Listed: substitution energy, distance to the site's neighbours and change in volume per atom of 8 point defects in crystals that contain platinum. All values were calculated with SevenNet-0 in SevenNet.

| crystal | crystal structure | defect | substitution energy (eV) | mean distance to neighbours (Å) | change in volume (%) |
|---|---|---|---|---|---|
| LiSc2Pt | Heusler | Y-doped, cell of 32 atoms | 0.320 | 2.957 | 1.7 |
| TiPt3 | P6_3/mmc | Hf-doped, cell of 32 atoms | -0.848 | 2.829 | 0.9 |
| PtSi | Pnma | Au-doped, cell of 32 atoms | 1.554 | 2.787 | 1.0 |
| Mg2Pt | I4/mcm | Mn-doped, cell of 24 atoms | 0.996 | 2.694 | -0.9 |
| AlPt | P2_13 | Ir-doped, cell of 32 atoms | 0.094 | 2.595 | -0.3 |
| NiPtSiGe | Pm | Co-doped, cell of 32 atoms | 0.532 | 2.556 | -1.6 |
| PdPtSi | half-Heusler | Ni-doped, cell of 24 atoms | 0.374 | 2.396 | -1.1 |
| PtIrO4 | P-42_1m | N-doped, cell of 24 atoms | 2.730 | 1.940 | 0.1 |

Distance to the site's neighbours: maximum for Y-doped LiSc2Pt (2.957 Å), minimum for N-doped PtIrO4 (1.940 Å). Where the change in volume per atom is larger, the distance to the site's neighbours is mostly larger too. Against the tendency, the distance to the site's neighbours of N-doped PtIrO4 is smaller than that of Mn-doped Mg2Pt (1.940 Å against 2.694 Å), although N-doped PtIrO4 has the larger change in volume per atom (0.1 % against -0.9 %). Only neutral defects were considered, and atoms were taken as exchanged with the pure elements.